The table below lists the lattice parameter c and bulk modulus of 6 crystals with the rutile structure, all calculated with PET-MAD-S 1.6 in UPET 0.3.1.

| crystal | c (Å) | bulk modulus (GPa) |
|---|---|---|
| SnO2 | 3.206 | 201.48 |
| Ag2B | 3.546 | 73.73 |
| GeO2 | 2.870 | 237.48 |
| SiO2 | 2.667 | 288.95 |
| MgH2 | 3.008 | 51.46 |
| NbO2 | 2.912 | 226.01 |

The bulk modulus ranges from 51.46 GPa for MgH2 up to 288.95 GPa for SiO2. Most of the time, the crystals whose bulk modulus is higher are the ones whose lattice parameter c is smaller. This does not hold for SnO2 and MgH2, though: the bulk modulus of SnO2 is higher (201.48 GPa compared with 51.46 GPa), yet its lattice parameter c is larger than that of MgH2 (3.206 Å compared with 3.008 Å). In SiO2 288.95 GPa, GeO2 237.48 GPa, SnO2 201.48 GPa, only one element is replaced, each time by the one below it in the same group, and the bulk modulus keeps falling.